## Table of maximum atomic spin moments for crystals of four elements

For 9 crystals of four elements, we calculated the maximum atomic spin moments with LAK, using VASP. The results are collected in the table below. The geometries used throughout were relaxed beforehand with PBE, a different method from the one used for the properties. The mean atomic mass is not produced by the calculations but is fixed by the formula.

```
crystal     structure  mean atomic mass (u)  max. spin moment of an atom (μB)
Al2RuBiO6          R3                    46                              0.80
Nb2IrRuO8        Cmmm                    51                              0.92
Ba2LaIrO6       Fm-3m                    70                              1.26
VCrCl2F6        Fm-3m                    29                              2.43
MnCdPb2O4      P4/mmm                    81                              2.90
MnAl4CoNi4       P4mm                    46                              3.59
MnNiPdPt         Pmmm                   104                              4.00
TaFePb2O6       Fm-3m                    75                              4.19
MnFeS2O8         C2/m                    25                              4.60
```

Knowing the maximum atomic spin moment of a crystal in this set says little about its mean atomic mass.